Here are 12 point defects in crystals that contain sulfur. The distance to the site's neighbours and change in volume per atom in each row come from LDA calculations run in CP2K.

| crystal | crystal structure | defect | mean distance to neighbours (Å) | change in volume (%) |
|---|---|---|---|---|
| ZnAlPS | R3m | B-doped, cell of 64 atoms | 2.01 | -1.31 |
| Co2NiS4 | spinel | Sb-doped, cell of 28 atoms | 2.45 | 6.03 |
| Zn5Se2S3 | R3m | 6.67% Ga | 2.48 | 1.37 |
| Mo2TeSe2S | P3m1 | 12.5% Cl | 2.51 | -0.52 |
| ZrTiSe2S2 | P3m1 | Cl-doped, −3% biaxial strain in the (0001) plane, cell of 24 atoms | 2.58 | 0.05 |
| Cd3Hg3Se4S2 | P3m1 | 8.33% Sb | 2.70 | 0.88 |
| TiSn2S6 | C2/m | Bi-doped, cell of 27 atoms | 2.72 | 0.51 |
| Bi2Te2S | R-3m | As-doped, cell of 35 atoms | 2.79 | -1.56 |
| Sb2TeSeS | R3m | P-doped, −1.5% biaxial strain in the (0001) plane, cell of 35 atoms | 2.80 | -0.44 |
| MoTeS | Pm | 12.5% Bi | 2.84 | -0.07 |
| Sn2SeS3 | P3m1 | 16.7% I | 3.06 | 6.34 |
| Pb4TeS3 | Amm2 | I-doped, cell of 32 atoms | 3.20 | 0.72 |

The distance to the site's neighbours ranges from 2.01 Å for B-doped ZnAlPS up to 3.20 Å for I-doped Pb4TeS3. Between the change in volume per atom and the distance to the site's neighbours there is no clear pattern here.